## Point defects in crystals that contain rhodium: defect formation energy, maximum shift of a host atom and density of states near the Fermi level

This page collects the calculated defect formation energy, maximum shift of a host atom and density of states near the Fermi level of 9 point defects in crystals that contain rhodium, obtained with r2SCAN in VASP 6.6.1.

| crystal | crystal structure | defect | defect formation energy (eV) | max. shift of a host atom (Å) | DOS within 0.4 eV of the Fermi level (states/eV per atom) |
|---|---|---|---|---|---|
| Rh | fcc | Rh interstitial, cell of 28 atoms | 7.90 | 0.37 | 1.28 |
| RhB | NiAs type | Rh-on-B antisite, cell of 32 atoms | 5.14 | 0.24 | 0.31 |
| Al4NiRhRu2 | Pmm2 | Ni-on-Al antisite (next to 6 Al, 2 Rh and 6 Ru), cell of 32 atoms | 2.35 | 0.04 | 0.33 |
| Al3NiRh2 | P-3m1 | Al vacancy (8-fold site), cell of 35 atoms | 2.32 | 0.04 | 0.48 |
| LiAl2Rh | Heusler | Al-on-Rh antisite, cell of 32 atoms | 2.16 | 0.09 | 0.30 |
| Rh2As | antifluorite | As-on-Rh antisite, cell of 24 atoms | 1.77 | 0.13 | 0.32 |
| AlRh3 | P6_3/mmc | Rh vacancy, cell of 23 atoms | 1.69 | 0.06 | 0.90 |
| Ti2Ga2PtRh | P-6m2 | Ga-on-Ti antisite, cell of 36 atoms | 1.54 | 0.11 | 0.58 |
| Li2GaRh | F-43m | Li vacancy (next to 4 Ga and 4 Li), cell of 31 atoms | 1.07 | 0.25 | 0.32 |

Crystals that contain aluminium (4 in the table) average 0.06 Å in maximum shift of a host atom, the rest 0.22 Å. Across these crystals, maximum shift of a host atom and defect formation energy do not follow each other in any clear way.